Films that contain tin, with calculated mean nearest-neighbour distance, work function and band gap

For 15 films that contain tin, the mean nearest-neighbour distance, work function and band gap given here were computed at the WC level using SIESTA.

```
crystal           crystal structure                     film  mean nearest-neighbour distance (Å)  work function (eV)  band gap (eV)
AlIn2Sn3(010)                     –  10 Å, Al at the surface                               2.9722                3.91          0.000
Ge3Sn3Se4O8(001)                  –   8 Å, Se at the surface                               2.0516                5.38          0.000
In2TlSn3(010)                     –  10 Å, Tl at the surface                               3.2131                3.63          0.000
AgPd2Sn(100)                      –   7 Å, Pd at the surface                               2.7925                4.52          0.000
Cu2SnTe3(010)                  Imm2                   12.9 Å                               2.5841                4.44          0.000
NiAuPdSn(11-20)                P3m1                    4.0 Å                               2.5118                4.56          0.000
InAu3Pd2Sn6(110)                  –   7 Å, Pd at the surface                               2.8487                4.29          0.000
Cu3Sn(100)                     Pmmn                    4.3 Å                               2.5720                4.50          0.000
CuSn4(110)                     Ccce                    8.3 Å                               2.6818                4.00          0.000
SnAs(001)                 rock salt                   14.3 Å                               2.8091                4.26          0.000
CuAuSn2(10-10)                P-3m1                    3.7 Å                               2.6319                4.33          0.000
InSn(010)                         –  10 Å, In at the surface                               3.2047                3.87          0.000
PtSn2(111)                 fluorite                    7.4 Å                               2.7906                4.17          0.000
BaZn2Sn2(100)                     –   7 Å, Ba at the surface                               2.8853                3.63          0.000
Sn2SbCl(11-20)                 R-3m                    6.7 Å                               2.9483                4.15          0.000
```

Among the crystals listed, In2TlSn3(010) has the largest mean nearest-neighbour distance, at 3.2131 Å, while Ge3Sn3Se4O8(001) has the smallest, at 2.0516 Å. A larger mean nearest-neighbour distance usually goes with a smaller work function in this table. The trend does not hold for InAu3Pd2Sn6(110) and CuSn4(110). Although the mean nearest-neighbour distance of InAu3Pd2Sn6(110) is larger (2.8487 Å compared with 2.6818 Å), its work function of 4.29 eV is larger than the 4.00 eV of CuSn4(110).